Mean nearest-neighbour distance and band gap across sheets that contain gallium

Each of the 10 sheets that contain gallium below appears with its mean nearest-neighbour distance and band gap. The values come from calculations with PBE in GPAW 26.7.0.

```
crystal        mean nearest-neighbour distance (Å)  band gap (eV)
GaGeSbTe4                                    2.913            0.0
KGaSeS                                       2.787            0.0
GaInGe2Bi2Se8                                2.709            0.4
Ga3SbTe6                                     2.684            0.3
GaAsTeSe2                                    2.672            0.2
Ga4In4Te4SeS3                                2.625            1.6
GaIn3Te2SeS                                  2.614            1.3
Ga2In6Se5S3                                  2.543            1.5
Ga3InTe2SeS                                  2.538            1.2
Ga4SeS3                                      2.389            2.2
```

A larger band gap usually goes with a smaller mean nearest-neighbour distance, although the trend is not strict. Ga4In4Te4SeS3 and Ga3InTe2SeS run against this trend: Ga4In4Te4SeS3 has the larger band gap (1.6 eV against 1.2 eV), yet its mean nearest-neighbour distance is larger, 2.625 Å against 2.538 Å. The comparison of GaInGe2Bi2Se8 with GaAsTeSe2 gives a further counterexample. Here GaInGe2Bi2Se8 has the larger band gap (0.4 eV against 0.2 eV), and its mean nearest-neighbour distance nonetheless is larger (2.709 Å against 2.672 Å).